Formation energy, mean nearest-neighbour distance and Fermi velocity of crystals that contain gold: calculated values

Below, 10 crystals that contain gold are listed together with their formation energy, mean nearest-neighbour distance and Fermi velocity, which were obtained from PBEsol calculations in VASP.

```
crystal,formation energy (eV/atom),mean nearest-neighbour distance (Å),mean Fermi velocity (×10⁵ m/s)
AgAu (R-3m),-0.046,2.867,13.43
CuAu (NiAs type),0.257,2.564,6.39
ZnNiCuAu (F-43m),-0.073,2.570,7.47
AgAu3 (Cmmm),-0.038,2.877,11.63
Cu2Au (I4/mmm),-0.026,2.539,10.42
CrAuTe2 (P-3m1),0.005,2.793,5.23
AgAu (NiAs type),0.229,2.728,8.11
Zn2CrAu (P4/mmm),0.076,2.662,4.12
Ag2AuSn (P-3m1),0.041,2.865,11.25
Ag3Au (P4/mmm),-0.033,2.854,11.62
```

The mean nearest-neighbour distance ranges from 2.539 Å for Cu2Au to 2.877 Å for AgAu3. Where the mean nearest-neighbour distance is larger, the Fermi velocity is mostly higher too. This tendency is not followed by CrAuTe2 and Cu2Au. Although CrAuTe2 has the larger mean nearest-neighbour distance (2.793 Å, compared with 2.539 Å for Cu2Au), its Fermi velocity of 5.23 ×10⁵ m/s is lower than the 10.42 ×10⁵ m/s of Cu2Au.